# Table of mean nearest-neighbour distance, formation energy and density of states near the Fermi level for crystals that contain titanium

Calculated values of the mean nearest-neighbour distance, formation energy and density of states near the Fermi level follow for 7 crystals that contain titanium. The method is PBE, and the program is the unnamed code.

| crystal | mean nearest-neighbour distance (Å) | formation energy (eV/atom) | DOS within 0.2 eV of the Fermi level (states/eV per atom) |
|---|---|---|---|
| Ti2CdPb (Pmmm) | 2.98 | 0.05 | 0.9 |
| HfTi3 (P4/mmm) | 2.92 | 0.09 | 1.8 |
| Ti2NbRu4W (Pmmm) | 2.66 | -0.37 | 0.9 |
| TiPdSi2 (Pmc2_1) | 2.46 | -0.49 | 0.4 |
| BaTiN2 (P-6m2) | 2.38 | 0.13 | 0.6 |
| TiNbAlC (P6_3mc) | 2.32 | -0.69 | 0.4 |
| Ti2SiC (Pmmn) | 2.19 | -0.59 | 0.4 |

In most cases, a crystal whose density of states near the Fermi level is higher also has a larger mean nearest-neighbour distance. An exception: HfTi3, with a higher density of states near the Fermi level than Ti2CdPb (1.8 states/eV per atom against 0.9 states/eV per atom), has a mean nearest-neighbour distance of 2.92 Å, which is smaller than the 2.98 Å of Ti2CdPb. The mean nearest-neighbour distance ranges from 2.19 Å for Ti2SiC to 2.98 Å for Ti2CdPb.